This page collects 10 point defects in crystals that contain tungsten together with their change in volume per atom, distance to the site's neighbours and density of states near the Fermi level, which we calculated with r2SCAN+D3(BJ) using VASP 6.6.1.

```
crystal	crystal structure	defect	change in volume (%)	mean distance to neighbours (Å)	DOS within 0.4 eV of the Fermi level (states/eV per atom)
WMoTe3Se	Pm	16.7% Bi	-0.2	2.88	0.396
Nb2WMoS8	Pmm2	25% Bi	4.2	2.65	0.366
HfWTe2Se2	P-6m2	As-doped, cell of 24 atoms	-1.9	2.59	0.362
NbW3SeS7	P3m1	14.3% Sb	2.9	2.89	0.344
TaWS4	P-3m1	12.5% As	0.1	2.78	0.336
TiWMoS6	P3m1	4.17% As	-0.4	2.53	0.274
WMoTe4	Pmn2_1	6.25% As	-1.9	2.57	0.270
VWSe2S2	P3m1	P-doped, cell of 24 atoms	-0.5	2.40	0.266
W3MoTe6S2	Pm	8.33% Cl	-1.1	2.71	0.217
NbWS4	P-6m2	Fe-doped, cell of 24 atoms	-2.6	2.32	0.176
```

Looking at the distance to the site's neighbours, the values span from 2.32 Å for Fe-doped NbWS4 to 2.89 Å for NbW3SeS7 with 14.3% Sb. The change in volume per atom and the distance to the site's neighbours broadly move together here, with a larger change in volume per atom typically paired with a larger distance to the site's neighbours. Nb2WMoS8 with 25% Bi and WMoTe3Se with 16.7% Bi break the pattern: Nb2WMoS8 with 25% Bi has the larger change in volume per atom of the two (4.2 % versus −0.2 %), and still its distance to the site's neighbours (2.65 Å) is smaller than that of WMoTe3Se with 16.7% Bi (2.88 Å). Likewise, P-doped VWSe2S2 has a larger change in volume per atom than As-doped HfWTe2Se2, with −0.5 % against −1.9 %, and still its distance to the site's neighbours of 2.40 Å is smaller than the 2.59 Å found for As-doped HfWTe2Se2.